For 7 crystals of space group Cm, the table gives the Fermi velocity, degree of spin polarisation near the Fermi level and maximum atomic spin moment calculated with PBE in Quantum ESPRESSO.

| crystal | mean Fermi velocity (×10⁵ m/s) | degree of spin polarisation (%) | max. spin moment of an atom (μB) |
|---|---|---|---|
| NiCu2Ru | 2.117 | 26 | 0.3 |
| Co2CuRu | 2.497 | 35 | 1.8 |
| CoNiPd2 | 2.540 | 77 | 2.1 |
| CoPd2Pt | 2.937 | 57 | 2.2 |
| Fe2CoNi | 2.716 | 64 | 2.6 |
| FeCoPd2 | 3.144 | 67 | 3.0 |
| MnCoPd2 | 3.251 | 60 | 3.6 |

With 3.6 μB, MnCoPd2 has the largest maximum atomic spin moment listed, while NiCu2Ru has the smallest at 0.3 μB. The table shows a tendency for a larger maximum atomic spin moment to go along with a higher Fermi velocity. Fe2CoNi and CoPd2Pt go against this tendency. The maximum atomic spin moment of Fe2CoNi is larger (2.6 μB against 2.2 μB), but its Fermi velocity is lower (2.716 ×10⁵ m/s against 2.937 ×10⁵ m/s).